Density, lattice parameter a and lattice parameter b of crystals of space group Pm that contain tin

This table covers 12 crystals of space group Pm that contain tin. Its columns give the density, lattice parameter a and lattice parameter b. The numbers come from GFN1-xTB calculations run in tblite.

```
crystal      density (g/cm³)   a (Å)  b (Å)
Si4SnC3                  4.1  6.0977   2.81
Si3Ge3SnC                4.4  6.5925   3.77
Ge12SnC3                 5.3  6.6331   3.91
Si5Ge5SnC                4.1  6.7691   3.89
Si6GeSn                  3.2  6.9592   4.04
Si16Ge2SnPb              3.3  6.9843   4.03
Si5Sn                    3.1  7.0101   4.03
Si5Ge6Sn                 4.0  7.0344   4.07
SiGe10Sn4C               5.5  7.0813   3.98
Si5Ge5Sn2                4.2  7.1171   4.12
Si3Ge11Sn2               4.7  7.1178   4.13
Ge11Sn5                  5.4  7.2824   4.26
```

The lattice parameter a and the lattice parameter b tend to move together. Where the lattice parameter a is larger, the lattice parameter b is usually larger too. A few crystals may not follow this. Not every crystal follows this trend. Compare SiGe10Sn4C with Si6GeSn. SiGe10Sn4C has the larger lattice parameter a of the two, 7.0813 Å against 6.9592 Å. Yet its lattice parameter b is smaller, 3.98 Å against 4.04 Å. Which crystal has the largest lattice parameter b? The answer is Ge11Sn5, with 4.26 Å. The smallest lattice parameter b is found for Si4SnC3, with 2.81 Å. Let us compare averages. The 5 crystals that contain carbon have a mean lattice parameter b of 3.67 Å. The rest have a mean lattice parameter b of 4.10 Å.